Computed maximum shift of a host atom, outward shift of the neighbours and defect formation energy for point defects in crystals that contain phosphorus

This brief covers 17 point defects in crystals that contain phosphorus. Their maximum shift of a host atom, outward shift of the neighbours and defect formation energy, as listed in the table, were calculated with SevenNet-0 in SevenNet.

```
crystal      crystal structure                                                     defect  max. shift of a host atom (Å)  mean outward shift of neighbours (Å)  defect formation energy (eV)
InP                zinc blende                                P vacancy, cell of 31 atoms                            0.4                                −0.357                           1.3
In4SbAs2P                 P3m1                        As-on-Sb antisite, cell of 32 atoms                            0.2                                −0.123                          −0.3
CsP2H5O8                   P-1                  O vacancy (site 7 of 8), cell of 31 atoms                            1.0                                −1.012                           3.5
Al2SbP                   P-4m2                               Sb vacancy, cell of 31 atoms                            0.6                                −0.463                           2.0
GaB5PN5                   P3m1                  B vacancy (site 2 of 5), cell of 47 atoms                            0.2                                 0.170                           4.1
GaInAsP                    R3m                               Ga vacancy, cell of 27 atoms                            0.3                                −0.290                           2.2
In5Sb2AsP2                 R3m                 Sb vacancy (site 1 of 2), cell of 29 atoms                            0.6                                −0.456                           1.1
AlIn2P3                   P3m1                               Al vacancy, cell of 23 atoms                            0.4                                −0.223                           3.4
MgSnP2                   I-42d                               Sn vacancy, cell of 31 atoms                            0.5                                −0.465                           3.8
AlGaAsP                   P3m1                         P-on-As antisite, cell of 36 atoms                            0.1                                −0.076                          −0.3
Sr3P2O8                   R-3m                                P vacancy, cell of 51 atoms                            1.7                                −0.395                          12.6
TaNbP4                      Cm                        Ta-on-Nb antisite, cell of 36 atoms                            0.0                                −0.003                           0.1
Al5Ga2As5P2                R3m           P-on-As antisite (site 4 of 5), cell of 42 atoms                            0.1                                −0.078                          −0.3
In2AsP                     R3m  P-on-In antisite (next to 3 As and 1 P), cell of 28 atoms                            0.3                                −0.236                           1.0
GaB3P4                   P-43m                               Ga vacancy, cell of 31 atoms                            0.3                                −0.304                           0.7
Al6GaAs6P                   Cm                 Al vacancy (site 2 of 6), cell of 27 atoms                            0.3                                −0.258                           2.8
NbP                     I4_1md                               Nb vacancy, cell of 35 atoms                            0.1                                −0.046                           2.2
```

In terms of outward shift of the neighbours, the B vacancy in GaB5PN5 (0.170 Å) and the O vacancy in CsP2H5O8 (−1.012 Å) mark the two ends of the range. The table shows outward shift of the neighbours and maximum shift of a host atom moving in opposite directions: where the outward shift of the neighbours is larger, the maximum shift of a host atom is mostly smaller. The tendency does not hold for the Al vacancy in AlIn2P3 compared with the Ga vacancy in GaInAsP. Although the outward shift of the neighbours of the Al vacancy in AlIn2P3 is larger, −0.223 Å as opposed to −0.290 Å, its maximum shift of a host atom of 0.4 Å is larger than the 0.3 Å of the Ga vacancy in GaInAsP.